**Table of formation energy and volume per atom for crystals of space group Amm2**

Calculated formation energy and volume per atom of 8 crystals of space group Amm2 (r2SCAN, VASP). The mean atomic mass column comes from the formula alone.

| crystal | mean atomic mass (u) | formation energy (eV/atom) | volume per atom (Å³) |
|---|---|---|---|
| NbSi | 60 | −0.3425 | 15.93 |
| Al3NiPtMo | 72 | −0.6001 | 13.81 |
| Zr2TiMoN2 | 59 | −1.1827 | 14.09 |
| Ta3CoPd2Ge3 | 115 | −0.3185 | 15.14 |
| MgSnSeC | 58 | 0.0095 | 21.05 |
| Hf3Nb5N8 | 70 | −1.5227 | 11.09 |
| SrCaTi2O6 | 32 | −3.4625 | 11.79 |
| PdWMoSi3 | 78 | 0.0095 | 14.08 |

At 21.05 Å³, the volume per atom of MgSnSeC is the largest volume per atom in the table. At 11.09 Å³, that of Hf3Nb5N8 is the smallest volume per atom. Volume per atom and formation energy tend to rise together. NbSi is an exception: its volume per atom is larger than that of PdWMoSi3 (15.93 Å³ against 14.08 Å³), yet its formation energy is lower (−0.3425 eV/atom against 0.0095 eV/atom).